For 9 sheets that contain manganese, the table gives the maximum atomic spin moment, mean nearest-neighbour distance and ionisation energy as calculated with PBEsol in GPAW.

| crystal | max. spin moment of an atom (μB) | mean nearest-neighbour distance (Å) | ionisation energy (eV) |
|---|---|---|---|
| MnGeP2S6 | 4.08 | 2.1622 | 5.4 |
| MnBiSbTe4 | 4.02 | 2.9284 | 4.5 |
| MnBiSbSe4 | 4.10 | 2.7431 | 4.8 |
| TiMnCl6 | 4.18 | 2.3614 | 6.2 |
| MnCdCl4 | 4.33 | 2.5374 | 6.2 |
| MnGeP2Se6 | 4.04 | 2.3153 | 4.9 |
| MnBi2S4 | 4.15 | 2.6501 | 5.5 |
| MnCl2 | 4.33 | 2.5151 | 6.1 |
| MnNi2Cl6 | 4.30 | 2.3779 | 5.9 |

On average, the maximum atomic spin moment comes to 4.29 μB for the 4 crystals that contain chlorine and to 4.08 μB for the rest. As a rule, where the maximum atomic spin moment is larger, the ionisation energy is higher too. The tendency does not hold for MnCl2 and TiMnCl6. With 4.33 μB against 4.18 μB, MnCl2 has the larger maximum atomic spin moment, yet its ionisation energy (6.1 eV) is lower than that of TiMnCl6 (6.2 eV).